Crystals of three elements, computed effective electron mass and Young's modulus

For 11 crystals of three elements, the effective electron mass and Young's modulus were calculated with PBEsol using VASP 6.6.1. The results are collected in the following table.

| crystal | structure | electron mass (mₑ) | Young's modulus (GPa) |
|---|---|---|---|
| MgZnTe2 | R3m | 0.1 | 43 |
| SnSb2O6 | P-31m | 0.3 | 115 |
| Ca4Te3Se | Pm-3m | 0.3 | 67 |
| NaTaN2 | R-3m | 0.6 | 246 |
| LiYSe2 | R-3m | 0.4 | 70 |
| SiGe3C4 | P-43m | 0.4 | 376 |
| RbYS2 | R-3m | 0.5 | 72 |
| Ga2CdSe4 | I-4 | 0.1 | 51 |
| LaLuO3 | P-6m2 | 0.5 | 105 |
| Zr3Ge3N8 | R-3m | 0.5 | 203 |
| AlInS2 | Pmn2_1 | 0.4 | 54 |

The highest Young's modulus in the table belongs to SiGe3C4, at 376 GPa. The lowest belongs to MgZnTe2, at 43 GPa. A larger effective electron mass generally goes together with a higher Young's modulus in this table. Comparing RbYS2 with SiGe3C4 gives a counterexample. The effective electron mass is larger for RbYS2 (0.5 mₑ against 0.4 mₑ), while the Young's modulus is lower (72 GPa against 376 GPa). The same departure is seen for LiYSe2 relative to SnSb2O6. Although LiYSe2 has the larger effective electron mass (0.4 mₑ against 0.3 mₑ for SnSb2O6), its Young's modulus, 70 GPa, is lower than that of SnSb2O6, which is 115 GPa.